For 19 point defects in crystals that contain lead, the defect formation energy and density of states near the Fermi level were calculated with PBE in Quantum ESPRESSO. The values are given below.

| crystal | crystal structure | defect | defect formation energy (eV) | DOS within 0.4 eV of the Fermi level (states/eV per atom) |
|---|---|---|---|---|
| Ba5Al5Pb | P-6m2 | Al vacancy (4-fold site), cell of 32 atoms | 1.42 | 0.501 |
| GePb3C2 | P3m1 | Ge vacancy, cell of 23 atoms | −1.49 | 0.277 |
| YPbPSe | P4/mmm | Y interstitial, cell of 33 atoms | 1.91 | 0.237 |
| GePb2 | I-4m2 | Pb vacancy (next to 4 Ge), cell of 29 atoms | 1.08 | 0.453 |
| Si2Ge3Pb | P3m1 | Ge-on-Pb antisite, cell of 24 atoms | −0.79 | 0.144 |
| AgPb | CsCl type | Ag vacancy, cell of 31 atoms | 0.04 | 0.400 |
| RhPb2 | I4/mcm | Pb-on-Rh antisite, cell of 24 atoms | 1.69 | 0.578 |
| Au2PbP2 | Cmcm | P vacancy, cell of 29 atoms | 1.84 | 0.321 |
| Ta6InPb | Pm-3 | Pb vacancy, cell of 31 atoms | 2.56 | 1.158 |
| Ru3PbO8 | Cmmm | O interstitial, cell of 25 atoms | 1.59 | 0.627 |
| Rh6GePb | P-6m2 | Rh vacancy (site 2 of 2), cell of 23 atoms | 0.66 | 1.027 |
| SiGe2Pb3 | P3m1 | Pb vacancy (next to 4 Ge), cell of 23 atoms | 0.61 | 0.326 |
| KPb2 | cubic Laves | Pb interstitial, cell of 25 atoms | 1.75 | 0.449 |
| Pd2PbAs2 | P4/nmm | Pb vacancy, cell of 29 atoms | 0.82 | 0.484 |
| Ag5Pb2O6 | P-31m | Ag vacancy (6-fold site), cell of 25 atoms | 0.45 | 0.096 |
| GaPb3 | P6_3/mmc | Ga vacancy, cell of 23 atoms | 0.11 | 0.548 |
| GePb | zinc blende | Ge vacancy, cell of 31 atoms | 1.09 | 0.373 |
| Si4Ge6SnPb | Pm | Pb interstitial, cell of 25 atoms | 3.21 | 0.221 |
| Au4PbBi | F-43m | Pb interstitial, cell of 25 atoms | 2.22 | 0.303 |

The defect formation energy does not follow the density of states near the Fermi level in any clear way here. Split by whether they contain silicon, the crystals give mean densities of states near the Fermi level of 0.230 states/eV per atom (3 crystals) and 0.489 states/eV per atom (the rest).